## Comparing mean nearest-neighbour distance, density and formation energy across crystals that contain cobalt

For 10 crystals that contain cobalt, the mean nearest-neighbour distance, density and formation energy were calculated with r2SCAN+rVV10. The calculations were done in the unnamed code. The table shows the results. The calculations did not produce the mean atomic mass. It was worked out from the formula.

| crystal | mean atomic mass (u) | mean nearest-neighbour distance (Å) | density (g/cm³) | formation energy (eV/atom) |
|---|---|---|---|---|
| CoRu5Sn6 (C2/m) | 106 | 2.65 | 9.2 | -0.050 |
| Nb3Co (Pm-3n) | 84 | 2.60 | 8.7 | -0.006 |
| Al4CoPd4 (Cm) | 66 | 2.50 | 7.9 | -0.639 |
| Co6MoSi6 (P6/mmm) | 48 | 2.34 | 7.0 | -0.377 |
| CoNiPdIrSi8 (R3m) | 53 | 2.35 | 6.3 | -0.378 |
| CoNiPdPtSi8 (R3m) | 54 | 2.34 | 6.3 | -0.338 |
| ZnCoTe2 (P-4m2) | 95 | 2.65 | 6.0 | -0.149 |
| CaMgCo4O8 (Amm2) | 31 | 1.92 | 5.7 | -1.811 |
| Co3RuSi8 (C2/m) | 42 | 2.30 | 5.3 | -0.375 |
| Co2Ni3Si10 (I4/mmm) | 38 | 2.29 | 5.0 | -0.424 |

Crystals with a higher mean atomic mass tend to have a larger mean nearest-neighbour distance as well. This is a general trend and not a strict rule. One exception can be seen when CoNiPdPtSi8 is compared with CoNiPdIrSi8. CoNiPdPtSi8 has the higher mean atomic mass, 54 u against 53 u. But its mean nearest-neighbour distance is smaller, 2.34 Å against 2.35 Å. Calculations of this kind do not show whether all of these crystals can be made. Some of them exist only on paper.